The table lists the density and maximum atomic spin moment of 6 crystals that contain strontium, as calculated with r2SCAN in the unnamed code.

| crystal | structure | density (g/cm³) | max. spin moment of an atom (μB) |
|---|---|---|---|
| Sr3EuSi8 | R32 | 3.8 | 6.9 |
| Sr2ScRuO6 | Fm-3m | 5.4 | 1.8 |
| Sr3NiO4 | Pm-3m | 5.2 | 1.7 |
| Sr2RuPbO6 | P4/mmm | 6.9 | 1.5 |
| Sr3Zr2RuO9 | P4/mmm | 5.6 | 1.2 |
| SrCuO2 | Cmcm | 5.6 | 0.6 |

The maximum atomic spin moment broadly runs against the density: where the density is higher, the maximum atomic spin moment is mostly smaller. An exception is found in Sr2RuPbO6 and SrCuO2: although the density of Sr2RuPbO6 is higher (6.9 g/cm³ against 5.6 g/cm³), its maximum atomic spin moment is larger than that of SrCuO2 (1.5 μB against 0.6 μB). The 3 crystals that contain ruthenium have a mean density of 6.0 g/cm³, while the others have a mean of 4.9 g/cm³. Of all crystals listed, Sr2RuPbO6 has the highest density (6.9 g/cm³), while Sr3EuSi8 has the lowest (3.8 g/cm³).